**Calculated electron affinity and minimum direct gap for films that contain aluminium**

The table lists the electron affinity and minimum direct gap of 16 films that contain aluminium, calculated with r2SCAN in GPAW 26.7.0. Structures come from a prior relaxation with PBE.

| crystal | crystal structure | film | electron affinity (eV) | minimum direct gap (eV) |
|---|---|---|---|---|
| RbAlF4(100) | P4/mbm | 5.2 Å | 1.2 | 6.709 |
| CsAlBr4(100) | Pnma | 12.6 Å | 2.1 | 5.087 |
| AlGaB2N4(11-20) | P3m1 | 7.2 Å | 2.8 | 2.434 |
| GaAlN2(11-20) | P3m1 | 9.5 Å | 3.3 | 2.740 |
| AlGa2N3(010) | Imm2 | 19.1 Å | 3.6 | 2.608 |
| Al2Ga2BiSbP2(11-20) | – | 8 Å, Bi at the surface | 3.6 | 1.347 |
| GaAlAs2(100) | Pmn2_1 | 8.1 Å | 3.8 | 2.064 |
| AlGaSbP(11-20) | – | 8 Å, Sb at the surface | 3.8 | 1.477 |
| Al2BiAs(11-20) | R3m | 8.6 Å | 3.9 | 1.428 |
| Ga3AlN4(010) | Cm | 4.8 Å | 4.0 | 1.780 |
| Al4GaAs5(100) | Imm2 | 8.1 Å | 4.1 | 1.522 |
| Al5Ga5In5As9P6(010) | – | 10 Å, P at the surface | 4.2 | 1.318 |
| Al2GaAs3(100) | Imm2 | 10.2 Å | 4.3 | 1.548 |
| Al3GaAs3P(010) | Cm | 10.0 Å | 4.4 | 1.494 |
| Al4GaP5(100) | I-4 | 17.4 Å | 4.6 | 1.446 |
| AlGa5As6(010) | Cm | 6.1 Å | 4.8 | 0.858 |

Of all entries, RbAlF4(100) reaches the largest minimum direct gap (6.709 eV) and AlGa5As6(010) the smallest (0.858 eV). Where the minimum direct gap is larger, the electron affinity is usually smaller. Compare Al2GaAs3(100) with Al2Ga2BiSbP2(11-20): the minimum direct gap is 1.548 eV against 1.347 eV, while the electron affinity is 4.3 eV against 3.6 eV, so Al2GaAs3(100) has the larger electron affinity despite the larger minimum direct gap. The comparison of Al3GaAs3P(010) with Al2BiAs(11-20) gives one more exception. Although Al3GaAs3P(010) has the larger minimum direct gap (1.494 eV against 1.428 eV), its electron affinity is larger than that of Al2BiAs(11-20) (4.4 eV against 3.9 eV). A mean minimum direct gap of 1.741 eV holds for the 13 crystals that contain gallium. The remaining ones average 4.408 eV.